### Calculated density and volume per atom for crystals of three elements

For 15 crystals of three elements, the density and volume per atom were calculated with PBEsol using VASP 6.6.1. The values are given below. The mean atomic mass in the table is not a result of the calculations but follows directly from the formula.

```
crystal          structure  density (g/cm³)  mean atomic mass (u)  volume per atom (Å³)
TaNb2W3               Cmmm            15.41                   153                16.491
MgMnBi2             P4/nmm             8.70                   124                23.731
VMo3N4               P-3m1             8.62                    49                 9.506
CdPdSi                Fmmm             8.20                    82                16.675
YPdSb         half-Heusler             7.63                   106                23.001
MgAlMo4               C2/m             7.58                    73                15.885
Cu5AuBr6              P3m1             6.07                    83                22.673
TlGeI3    cubic perovskite             5.82                   132                37.556
TiGe3O8               Immm             5.62                    33                 9.692
Si3Ge4Pb              P3m1             5.16                    73                23.398
Mn4ZnO8               R-3m             5.04                    32                10.461
Na4PtO4               I4/m             4.91                    39                13.198
Al4CdNi               R-3m             4.42                    47                17.462
MoSnS4                Imma             4.35                    57                21.830
MgP2O6                C2/c             2.97                    20                11.333
```

On the whole, volume per atom increases along with mean atomic mass: where the mean atomic mass is higher, the volume per atom is usually larger too. A counterexample is given by TaNb2W3 and Si3Ge4Pb. Although TaNb2W3 has the higher mean atomic mass (153 u against 73 u), a smaller volume per atom is obtained for it (16.491 Å³ against 23.398 Å³).

The same is seen when VMo3N4 is compared with MgP2O6. Although the mean atomic mass of VMo3N4 is higher (49 u vs. 20 u), the volume per atom of VMo3N4 is smaller, at 9.506 Å³ compared with 11.333 Å³ for MgP2O6. When only the 4 crystals that contain oxygen are considered, the mean volume per atom is 11.171 Å³. The rest average 20.746 Å³. The largest volume per atom in the table is found for TlGeI3 (37.556 Å³), and the smallest volume per atom for VMo3N4 (9.506 Å³).